### Calculated mean nearest-neighbour distance and surface energy of films with (111) faces

I calculated the mean nearest-neighbour distance and surface energy of 10 films with (111) faces with SevenNet-0, using SevenNet, and put the results in the table below.

| crystal | crystal structure | film | mean nearest-neighbour distance (Å) | surface energy (J/m²) |
|---|---|---|---|---|
| Ru(111) | fcc | 6.5 Å | 2.578 | 2.6 |
| Fe3Si(111) | Cu3Au type | 4.1 Å | 2.470 | 1.8 |
| AlPt3(111) | Cu3Au type | 6.7 Å | 2.727 | 1.5 |
| Fe3Pt(111) | Cu3Au type | 8.6 Å | 2.515 | 1.4 |
| Cu(111) | fcc | 6.3 Å | 2.548 | 1.3 |
| FePd3(111) | Cu3Au type | 8.8 Å | 2.541 | 1.2 |
| CoSi2(111) | fluorite | 15.4 Å | 2.300 | 0.9 |
| Au(111) | fcc | 9.5 Å | 2.950 | 0.7 |
| Mg2Sn(111) | antifluorite | 11.8 Å | 2.903 | 0.5 |
| PdSe2(111) | Pa-3 | 7.3 Å | 2.456 | 0.2 |

I can't see any clear relation between the surface energy and the mean nearest-neighbour distance in this table. I get the largest mean nearest-neighbour distance for Au(111), 2.950 Å, and the smallest mean nearest-neighbour distance for CoSi2(111), 2.300 Å.